### Crystals of space group R-3: calculated density of states near the Fermi level and formation energy

This table collects calculated density of states near the Fermi level and formation energy for 10 crystals of space group R-3, obtained with r2SCAN in the unnamed plane-wave code.

```
crystal    DOS within 0.2 eV of the Fermi level (states/eV per atom)  formation energy (eV/atom)
Zr3CN                                                            0.7                     -1.1726
Ba2SrRuO6                                                        0.5                     -2.3478
Ta6Nb                                                            1.3                      0.0044
NiMoO3                                                           0.3                     -1.6335
V6Mo                                                             1.4                     -0.0442
Al6Cu                                                            0.4                     -0.0189
CoPtH6                                                           0.1                      0.1325
Al6Ru                                                            0.3                     -0.2975
MnFeF6                                                           0.2                     -2.6654
PdSnCl6                                                          0.9                     -0.8072
```

In this table, formation energy and density of states near the Fermi level show no clear relation.